Survey of band gaps across crystals of space group P1

This table gives the band gaps of 9 crystals of space group P1. The values are results of calculations with PBE in CP2K 2026.2. The geometries were not relaxed with the same method. They had been relaxed with PBEsol in advance. The mean atomic mass is not a result of the calculations. It follows directly from the formula.

```
crystal        band gap (eV)  mean atomic mass (u)
La3Y3TaNbSe14           0.68                  93.8
La3Y3TaNbS14            0.98                  63.9
Zr7HfO16                3.57                  44.7
Zn10TeSe3S6             1.69                  60.5
La3Y3TaNbO14            3.18                  53.7
HfSiGe4Sn2O16           3.06                  41.3
Zn5TeSeS3               1.67                  63.0
AuPtGe7Sn               0.00                 101.9
Si10Ge5Sn               0.47                  47.7
```

Among these crystals, the band gap of Zr7HfO16 is largest, namely 3.57 eV. That of AuPtGe7Sn is smallest, namely 0.00 eV. The mean atomic mass and the band gap tend to move in opposite directions. Where the mean atomic mass is higher, the band gap is mostly smaller. Compare Zn5TeSeS3 and Si10Ge5Sn. The mean atomic mass of Zn5TeSeS3 is higher, at 63.0 u against 47.7 u. Yet its band gap is larger: 1.67 eV against 0.47 eV. We may divide the table into two groups. The 3 crystals that contain oxygen have a mean band gap of 3.27 eV. The others have one of 0.92 eV.